**Table of density, lattice parameter c and elastic constant C33 for crystals with the rutile structure**

Here are 7 crystals with the rutile structure with their density, lattice parameter c and elastic constant C33. The values come from r2SCAN+D3(BJ) calculations run in VASP 6.6.1.

```
crystal  density (g/cm³)  c (Å)  C33 (GPa)
TeO2                6.18   3.40        275
PbO2                9.41   3.41        284
SI2                 4.16   3.76         67
SeI2                4.39   3.89         53
CO2                 1.80   4.61         18
CS2                 1.58   5.81          9
Se2C                3.07   5.87          8
```

PbO2 has the highest density in the table at 9.41 g/cm³, and CS2 the lowest at 1.58 g/cm³. Elastic constant C33 and density tend to move together here. The crystals with a higher elastic constant C33 mostly show a higher density.

SI2 and SeI2 go against this. SI2 has the higher elastic constant C33 of the two (67 GPa against 53 GPa), yet its density is lower: 4.16 g/cm³ against 4.39 g/cm³. Splitting the table: 3 crystals contain carbon, and their mean density is 2.15 g/cm³, against 6.04 g/cm³ for the remaining ones.